**Table of volume per atom and density for crystals that contain iron**

This page collects 16 crystals that contain iron together with their volume per atom and density, which we calculated with PET-OMat-S using UPET 0.3.1. Unlike the other columns, the mean atomic mass comes straight from the formula rather than from the calculations.

```
crystal	structure	volume per atom (Å³)	density (g/cm³)	mean atomic mass (u)
LiFePO4	I-4	12.55	2.981	22.54
FeSb2O4	P4_2/mbc	16.62	5.187	51.91
BaYFe2O5	P4/mmm	13.34	5.780	46.44
TaFeO4	I-4m2	12.80	6.501	50.13
Fe3CoB4	Pm	7.91	7.079	33.71
LaFeGe3	I4mm	19.14	7.161	82.53
FeSe2	Pa-3	15.96	7.412	71.26
ZnCdFeNi	Pmm2	14.40	8.427	73.08
MnFe2Ni	P4mm	10.79	8.673	56.33
FeNi5	Pmmm	10.91	8.859	58.22
FeNi5	P-3m1	10.91	8.865	58.22
FeWSn2	P2_1	18.17	10.902	119.28
TaMnFe	Amm2	12.88	12.538	97.24
MnFeNi3Pt3	Pmm2	13.18	13.731	109.01
FeCo2Pt3	C2/m	13.66	15.379	126.49
CrFePt2	Pmmm	13.38	15.451	124.50
```

As a rule of thumb for this table, a higher density goes along with a higher mean atomic mass, though not in every case. The tendency does not hold for FeNi5 (Pmmm) and LaFeGe3. Although the density of FeNi5 (Pmmm) is higher (8.859 g/cm³ against 7.161 g/cm³), its mean atomic mass is lower than that of LaFeGe3 (58.22 u against 82.53 u). The atoms of LaFeGe3 weigh more on average than those of FeNi5 (Pmmm), yet LaFeGe3 is less dense. This is because each atom occupies 19.14 Å³, against 10.91 Å³ in FeNi5 (Pmmm), and density is mean atomic mass over volume per atom. The 3 crystals that contain platinum have a mean density of 14.854 g/cm³, while the others average 7.720 g/cm³.